The table lists the Fermi velocity and density of states near the Fermi level of 8 crystals of three elements, calculated with WC in GPAW 26.7.0. The crystal structures were relaxed beforehand with r2SCAN. The mean atomic mass in the table is fixed by the formula of each crystal, so no calculation is needed for it.

```
crystal  structure  mean Fermi velocity (×10⁵ m/s)  mean atomic mass (u)  DOS within 0.2 eV of the Fermi level (states/eV per atom)
TiNbN2        Pmm2                           2.785                 42.20                                                        0.6
SrAlSi       P-6m2                           5.734                 47.56                                                        0.4
Zr2CN         R-3m                           8.037                 52.12                                                        0.3
SrGaCu2       R-3m                           6.306                 71.11                                                        0.5
TiTaC         P3m1                           2.661                 80.28                                                        1.0
In2SbN       P-4m2                           4.837                 91.35                                                        0.4
In2CuAg       Pmm2                           9.177                100.26                                                        0.3
PtIrW2        Pmm2                           5.242                188.75                                                        0.5
```

On the whole, the Fermi velocity and the density of states near the Fermi level move in opposite directions: where the Fermi velocity is higher, the density of states near the Fermi level is mostly lower. An exception can be seen in SrGaCu2 and In2SbN. With a Fermi velocity of 6.306 ×10⁵ m/s against 4.837 ×10⁵ m/s, SrGaCu2 has the higher Fermi velocity, and still its density of states near the Fermi level is higher: 0.5 states/eV per atom against 0.4 states/eV per atom for In2SbN.